For 12 crystals that contain gallium, we calculated the band gap, volume per atom and density with PBE+D3, using VASP 6.6.1. The results are collected in the table below. No calculation was needed for the mean atomic mass, which is given by the formula.

```
crystal            band gap (eV)  mean atomic mass (u)  volume per atom (Å³)  density (g/cm³)
GaAlN2 (Pmc2_1)              3.0                    31                 11.02              4.7
Al3Ga2InN6 (P31m)            2.1                    35                 11.64              5.0
GaAlP2 (P-4m2)               1.6                    40                 20.51              3.2
Al3Ga2InP6 (P31m)            1.5                    43                 21.30              3.4
Ga2PN (P3m1)                 0.0                    46                 15.81              4.8
Ga4AsP3 (Amm2)               1.2                    56                 21.10              4.4
Ga3InS4 (P3m1)               1.2                    57                 23.07              4.1
GaIn2N3 (P-3m1)              0.3                    57                 11.71              8.1
Ga2SeS (P-6m2)               1.0                    63                 23.53              4.4
GaInSe2 (P6_3mc)             0.3                    86                 27.50              5.2
GaInGe (P6_3/mmc)            0.0                    86                 23.15              6.2
Ga3InTe4 (P3m1)              0.2                   104                 32.40              5.3
```

As a rule, the band gap tends to be smaller where the mean atomic mass is higher. Compare Ga2SeS and Ga2PN: Ga2SeS has a higher mean atomic mass, 63 u against 46 u, and still its band gap of 1.0 eV is larger than the 0.0 eV of Ga2PN. If we take only the 4 crystals that contain aluminium, the mean band gap is 2.0 eV, compared with 0.5 eV for the remaining ones.